We calculated the maximum gap near the Fermi level, maximum atomic spin moment and change in volume per atom of 6 lead-doped crystals with PBEsol, using the unnamed plane-wave code, and collected the results in the table below.

| crystal | crystal structure | defect | max. gap near the Fermi level (eV) | max. spin moment of an atom (μB) | change in volume (%) |
|---|---|---|---|---|---|
| Ga2S3 | Cc | Pb-doped, cell of 30 atoms | 1.0 | 0.2 | 3.353 |
| NaLiCr2F8 | Immm | Pb-doped, cell of 36 atoms | 1.2 | 2.3 | 6.350 |
| LaGaO3 | R-3c | Pb-doped, cell of 40 atoms | 2.0 | 0.2 | 4.530 |
| Al2O3 | R3m | Pb-doped, cell of 35 atoms | 2.0 | 0.2 | 4.239 |
| LaAlO3 | R-3c | Pb-doped, cell of 40 atoms | 3.8 | 0.1 | 0.237 |
| AlPO4 | I-4 | Pb-doped, −1% biaxial strain in the (001) plane, cell of 48 atoms | 4.0 | 0.1 | 1.354 |

Crystals with a larger maximum atomic spin moment mostly showed a smaller maximum gap near the Fermi level. Against this tendency, the maximum atomic spin moment of Pb-doped NaLiCr2F8 (2.3 μB) exceeded that of Pb-doped Ga2S3 (0.2 μB), while the maximum gap near the Fermi level of Pb-doped NaLiCr2F8, at 1.2 eV, was larger than that of Pb-doped Ga2S3, at 1.0 eV. For the 3 crystals that contain aluminium, the mean maximum gap near the Fermi level came to 3.3 eV. For the remaining crystals it came to 1.4 eV. The calculations placed Pb-doped AlPO4 at the top of the range in maximum gap near the Fermi level, with 4.0 eV, and Pb-doped Ga2S3 at the bottom, with 1.0 eV.